### Formation energy and maximum atomic spin moment for crystals that contain germanium

Calculations with PBE in VASP 6.6.1 supplied the formation energy and maximum atomic spin moment shown here for 6 crystals that contain germanium.

```
crystal       structure  formation energy (eV/atom)  max. spin moment of an atom (μB)
MnNi3Ge2           Pnma                       -0.25                              3.14
Gd3AlGe           Pm-3m                       -0.12                              6.82
YNi2Ge             Pnma                       -0.63                              0.00
Co5Ni3Si2Ge2       Pmm2                       -0.30                              0.29
Ta3V3Mn4Ge6       P-62m                       -0.21                              2.03
Ba2Ni5Ge4          C2/m                       -0.46                              0.00
```

- At -0.12 eV/atom, the formation energy of Gd3AlGe is the highest listed. YNi2Ge sits at the other end with -0.63 eV/atom.
- Crystals with a higher formation energy mostly have a larger maximum atomic spin moment as well, though not without exceptions.
- Ta3V3Mn4Ge6 and MnNi3Ge2 run against this tendency: Ta3V3Mn4Ge6 has the higher formation energy of the two (-0.21 eV/atom against -0.25 eV/atom), yet its maximum atomic spin moment is smaller (2.03 μB against 3.14 μB).